Films that contain cobalt, density of states near the Fermi level and work function

Calculated with HSE06 in the unnamed plane-wave code, the density of states near the Fermi level and work function of 8 films that contain cobalt are listed here. Before these calculations, all structures had been relaxed with r2SCAN.

```
crystal	crystal structure	film	DOS within 0.2 eV of the Fermi level (states/eV per atom)	work function (eV)
CoPt3(111)	Cu3Au type	11.1 Å	0.556	5.251
CoS(10-10)	NiAs type	8.6 Å	0.316	5.205
Al5CoRu4(110)	P4/mmm	8.3 Å	0.538	4.863
TaAlCo2(110)	Heusler	4.2 Å	0.218	4.811
Al4CoIr2(0001)	R-3m	19.9 Å	0.421	4.497
HfCo4Ge6(100)	I-42m	9.2 Å	0.282	4.455
Fe2Co3Ge(10-10)	P-3m1	6.9 Å	0.182	4.321
ZrCoBC(100)	P4/nmm	6.7 Å	0.311	4.210
```

Work function ranges from 4.210 eV for ZrCoBC(100) to 5.251 eV for CoPt3(111). A higher density of states near the Fermi level tends to go with a larger work function, though not without exceptions. The tendency fails for ZrCoBC(100) and TaAlCo2(110): density of states near the Fermi level 0.311 states/eV per atom against 0.218 states/eV per atom, work function 4.210 eV against 4.811 eV. The crystal with the higher density of states near the Fermi level, ZrCoBC(100), has the smaller work function.